The following 7 point defects in crystals that contain selenium were calculated with PBE+D3(BJ). The program was VASP. The table shows their distance to the site's neighbours, change in volume per atom and density of states near the Fermi level.

| crystal | crystal structure | defect | mean distance to neighbours (Å) | change in volume (%) | DOS within 0.4 eV of the Fermi level (states/eV per atom) |
|---|---|---|---|---|---|
| TaSe2 | P6_3/mmc | Bi-doped, cell of 36 atoms | 2.96 | 0.6 | 0.55 |
| Sn2TeSeS2 | P3m1 | 12.5% As | 2.69 | −1.2 | 0.33 |
| ReMo3Se8 | Pmm2 | In-doped, cell of 24 atoms | 2.68 | 2.4 | 0.55 |
| Hf2TeSe3 | P3m1 | P-doped, cell of 24 atoms | 2.54 | −1.9 | 0.22 |
| ZrTiSe2S2 | P-3m1 | 25% P | 2.47 | −2.8 | 0.30 |
| NbSnSe2S2 | P2/m | N-doped, cell of 24 atoms | 2.10 | −0.9 | 0.30 |
| NbWSe2S2 | P-6m2 | 25% N | 2.04 | −5.9 | 0.26 |

Of the crystals listed, 4 contain sulfur. Their mean density of states near the Fermi level is 0.30 states/eV per atom. The mean for the remainder is 0.44 states/eV per atom. On the whole, the change in volume per atom is larger where the density of states near the Fermi level is higher. This is a tendency, not a law. Not every pair follows this. Sn2TeSeS2 with 12.5% As has a density of states near the Fermi level of 0.33 states/eV per atom, and N-doped NbSnSe2S2 one of 0.30 states/eV per atom. The change in volume per atom of Sn2TeSeS2 with 12.5% As is smaller, however, at −1.2 % compared with −0.9 %.